Computed mean nearest-neighbour distance and surface energy for films with (110) faces

The table lists 9 films with (110) faces with their mean nearest-neighbour distance and surface energy. All values come from PET-MAD-S 1.6 calculations run in UPET.

```json
[
  {"crystal": "Ta(110)", "crystal structure": "bcc", "film": "11.6 Å", "mean nearest-neighbour distance (Å)": 2.78, "surface energy (J/m²)": 2.51},
  {"crystal": "ScRu(110)", "crystal structure": "CsCl type", "film": "13.6 Å", "mean nearest-neighbour distance (Å)": 2.72, "surface energy (J/m²)": 2.14},
  {"crystal": "Zr2CN(110)", "crystal structure": "P4/mmm", "film": "13.8 Å", "mean nearest-neighbour distance (Å)": 2.27, "surface energy (J/m²)": 1.61},
  {"crystal": "ScInN2(110)", "crystal structure": "P4/mmm", "film": "6.8 Å", "mean nearest-neighbour distance (Å)": 2.24, "surface energy (J/m²)": 1.14},
  {"crystal": "LiAl(110)", "crystal structure": "Fd-3m", "film": "11.2 Å", "mean nearest-neighbour distance (Å)": 2.71, "surface energy (J/m²)": 0.81},
  {"crystal": "AuSn(110)", "crystal structure": "CsCl type", "film": "7.4 Å", "mean nearest-neighbour distance (Å)": 2.97, "surface energy (J/m²)": 0.46},
  {"crystal": "Na2Se3(110)", "crystal structure": "Cmc2_1", "film": "17.3 Å", "mean nearest-neighbour distance (Å)": 2.64, "surface energy (J/m²)": 0.18},
  {"crystal": "Sn4PbTe5(110)", "crystal structure": "I4/mmm", "film": "6.4 Å", "mean nearest-neighbour distance (Å)": 2.92, "surface energy (J/m²)": 0.15},
  {"crystal": "Cs2SnCl6(110)", "crystal structure": "Fm-3m", "film": "7.3 Å", "mean nearest-neighbour distance (Å)": 2.69, "surface energy (J/m²)": 0.12}
]
```

AuSn(110) has the largest mean nearest-neighbour distance here, 2.97 Å. ScInN2(110) has the smallest, 2.24 Å. For these crystals, the surface energy and the mean nearest-neighbour distance show no clear link.